Below are 15 crystals that contain vanadium. Their density and volume per atom were calculated using PBEsol as implemented in VASP. The mean atomic mass follows from the formula alone and needs no calculation.

```
crystal               density (g/cm³)  volume per atom (Å³)  mean atomic mass (u)
TiV3O8 (Pmmm)                     4.6                  9.84                    27
V4AlC3 (P6_3/mmc)                 5.4                 10.22                    33
ZrTi3V2N6 (Pmm2)                  6.1                  9.49                    35
LuScV2O8 (I-4m2)                  5.1                 12.18                    37
VCo3Si4 (R3)                      6.3                 11.27                    43
NbVAg2O6 (Fm-3m)                  6.7                 11.35                    46
ZrHfV4N6 (C2/m)                   8.0                  9.65                    46
Nb3VWC5 (R3m)                     9.1                 10.41                    57
VCoGe (half-Heusler)              7.5                 13.46                    61
TaVCN (Pmn2_1)                   10.8                  9.92                    64
VW3Si7Ge (Cm)                     9.0                 13.38                    73
V2TlS2 (I4/mmm)                   6.7                 18.25                    74
Ta4V6GaSi (P-3m1)                10.8                 14.44                    94
V3Bi2 (R-3m)                     10.2                 18.49                   114
V2Ir9W (R3m)                     20.1                 13.90                   168
```

The largest volume per atom belongs to V3Bi2 (18.49 Å³), the smallest volume per atom to ZrTi3V2N6 (9.49 Å³). Crystals with a larger volume per atom tend to have a higher mean atomic mass as well. One exception is LuScV2O8, whose volume per atom of 12.18 Å³ is larger than the 9.92 Å³ of TaVCN, whilst its mean atomic mass, 37 u, is lower than 64 u. Of the crystals listed, 3 contain nitrogen. Their mean volume per atom is 9.69 Å³, compared with 13.10 Å³ for the rest.

Bear in mind that some of these crystals exist only on paper, and calculations of this kind do not tell us which can be made.